# Computed values for films with (10-10) faces: minimum direct gap and electron affinity

The table lists the minimum direct gap and electron affinity of 7 films with (10-10) faces, calculated with LDA in Quantum ESPRESSO. The geometry of each crystal was taken from a previous relaxation with PBEsol.

```json
[
  {"crystal": "GaAs(10-10)", "crystal structure": "–", "film": "10 Å, As at the surface", "minimum direct gap (eV)": 0.877, "electron affinity (eV)": 4.248},
  {"crystal": "SiC(10-10)", "crystal structure": "wurtzite", "film": "8.0 Å, H-capped", "minimum direct gap (eV)": 3.087, "electron affinity (eV)": 2.305},
  {"crystal": "Ca2HN(10-10)", "crystal structure": "P-3m1", "film": "6.0 Å", "minimum direct gap (eV)": 1.972, "electron affinity (eV)": 1.902},
  {"crystal": "Ga3As2P(10-10)", "crystal structure": "–", "film": "10 Å, P at the surface", "minimum direct gap (eV)": 1.000, "electron affinity (eV)": 4.400},
  {"crystal": "BaZnO2(10-10)", "crystal structure": "P3_121", "film": "17.0 Å", "minimum direct gap (eV)": 2.087, "electron affinity (eV)": 2.573},
  {"crystal": "BaP2C(10-10)", "crystal structure": "R-3m", "film": "9.0 Å", "minimum direct gap (eV)": 1.009, "electron affinity (eV)": 3.833},
  {"crystal": "Ga3SbAs2(10-10)", "crystal structure": "–", "film": "10 Å, Sb at the surface", "minimum direct gap (eV)": 0.269, "electron affinity (eV)": 4.182}
]
```

As a tendency, a larger electron affinity goes with a smaller minimum direct gap. A few crystals may depart from it. An exception can be seen in Ga3As2P(10-10) and Ga3SbAs2(10-10). With an electron affinity of 4.400 eV against 4.182 eV, Ga3As2P(10-10) has the larger electron affinity, and still its minimum direct gap is larger: 1.000 eV against 0.269 eV for Ga3SbAs2(10-10). Averaged over the 3 crystals that contain gallium, the minimum direct gap comes to 0.715 eV, compared with 2.039 eV for the rest. With 3.087 eV, the minimum direct gap of SiC(10-10) is the largest in the table. The minimum direct gap of Ga3SbAs2(10-10), 0.269 eV, is the smallest.